### Crystals of the CsCl type, Fermi velocity and mean nearest-neighbour distance

Below are 16 crystals of the CsCl type with their Fermi velocity and mean nearest-neighbour distance. I computed every value in SIESTA at the LDA level.

| crystal | mean Fermi velocity (×10⁵ m/s) | mean nearest-neighbour distance (Å) |
|---|---|---|
| AuMo | 3.6 | 2.750 |
| AlAu | 11.1 | 2.731 |
| MgAg | 13.0 | 2.810 |
| ScPt | 7.0 | 2.792 |
| TlBi | 11.0 | 3.350 |
| ScNi | 6.0 | 2.654 |
| GaPd | 9.1 | 2.634 |
| BeAu | 13.4 | 2.518 |
| InTe | 8.1 | 3.280 |
| MnSi | 4.2 | 2.383 |
| FeAg | 2.6 | 2.623 |
| PtSi | 9.8 | 2.631 |
| MnZn | 2.8 | 2.500 |
| YMg | 2.9 | 3.209 |
| TiNb | 4.2 | 2.772 |
| ScCu | 5.1 | 2.731 |

The mean nearest-neighbour distance ranges from 2.383 Å for MnSi up to 3.350 Å for TlBi. I could not find a clear link between the mean nearest-neighbour distance and the Fermi velocity in these data. MgAg and TiNb show how far apart the Fermi velocity can be at nearly equal mean nearest-neighbour distance: 2.810 Å and 2.772 Å for the mean nearest-neighbour distance, 13.0 ×10⁵ m/s and 4.2 ×10⁵ m/s for the Fermi velocity.